### Crystals that contain phosphorus: density and Young's modulus

For 18 crystals that contain phosphorus, the table gives density and Young's modulus as calculated with SevenNet-l3i5 in SevenNet.

\begin{tabular}{lrr}
\hline
crystal & density (g/cm³) & Young's modulus (GPa) \\
\hline
B6Sb3AsP2 (P31m) & 5.3 & 191.13 \\
Al3Ga3PN5 (P1) & 4.4 & 184.57 \\
Mn3Ni3AsP2 (P-6) & 7.4 & 153.87 \\
Zr6P5C (C2/m) & 5.6 & 145.83 \\
V6AlP (Pm-3) & 5.8 & 133.89 \\
Y2VPO8 (I-4m2) & 4.1 & 129.11 \\
Al3BP4 (P-43m) & 2.5 & 125.97 \\
InPN2O (Cm) & 4.6 & 100.53 \\
Be2Si2As3P (Pm) & 3.7 & 97.62 \\
AlP (WC type) & 2.9 & 93.12 \\
Ga5As2P3 (R3m) & 4.5 & 89.72 \\
In4AsP3 (P3m1) & 4.8 & 76.19 \\
AlGaIn4As4P2 (P1) & 4.8 & 75.67 \\
In6As5P (P3m1) & 5.2 & 59.68 \\
In4SbAs2P (R3m) & 5.2 & 52.46 \\
In2SbP (R-3m) & 6.3 & 48.33 \\
In8Sb6AsP (Imm2) & 5.3 & 39.68 \\
Cd2Ge2Bi2AsP (P1) & 6.2 & 22.77 \\
\hline
\end{tabular}

No clear link between density and Young's modulus appears in these data. The 5 crystals that contain aluminium have a mean density of 4.1 g/cm³, the others one of 5.2 g/cm³. Similar density does not mean similar Young's modulus: B6Sb3AsP2 and In4SbAs2P have 5.3 g/cm³ and 5.2 g/cm³, but 191.13 GPa and 52.46 GPa. These results say nothing about whether every crystal listed can be made. Some of them exist only on paper.